## Table: minimum direct gaps of crystals that contain mercury

Listed below are the minimum direct gaps of 12 crystals that contain mercury, as calculated with LDA in SIESTA. The crystal structures had been relaxed with PBEsol before these calculations. No calculation is involved in the mean atomic mass. It is fixed by the formula.

| crystal | mean atomic mass (u) | minimum direct gap (eV) |
|---|---|---|
| ZnCd2HgS4 (Cm) | 77.4 | 0.38 |
| ZnHgS2 (P3m1) | 82.5 | 0.45 |
| MgHgSe2 (Pm) | 95.7 | 0.49 |
| Cd3HgTe4 (Cm) | 131.0 | 0.24 |
| Hf4Hg3SnO12 (Im-3) | 81.3 | 2.83 |
| Cu10Hg2Sb4S13 (I-42m) | 66.9 | 0.31 |
| Mg2HgO3 (P-3m1) | 49.5 | 1.20 |
| Zn2CdHgS4 (P3m1) | 71.5 | 0.74 |
| Zn3Hg2Te5 (I-4m2) | 123.5 | 0.31 |
| Al2HgTe4 (I-4) | 109.3 | 1.30 |
| Zn3HgTe4 (P6_3mc) | 113.4 | 0.74 |
| ZnHg2Te3 (C2) | 141.6 | 0.69 |

Looking at the minimum direct gap column, the values range from 0.24 eV for Cd3HgTe4 up to 2.83 eV for Hf4Hg3SnO12. For these crystals, the mean atomic mass and the minimum direct gap appear to be unrelated. ZnHgS2 and Hf4Hg3SnO12 have nearly the same mean atomic mass (82.5 u and 81.3 u), but clearly different values of the minimum direct gap: 0.45 eV and 2.83 eV.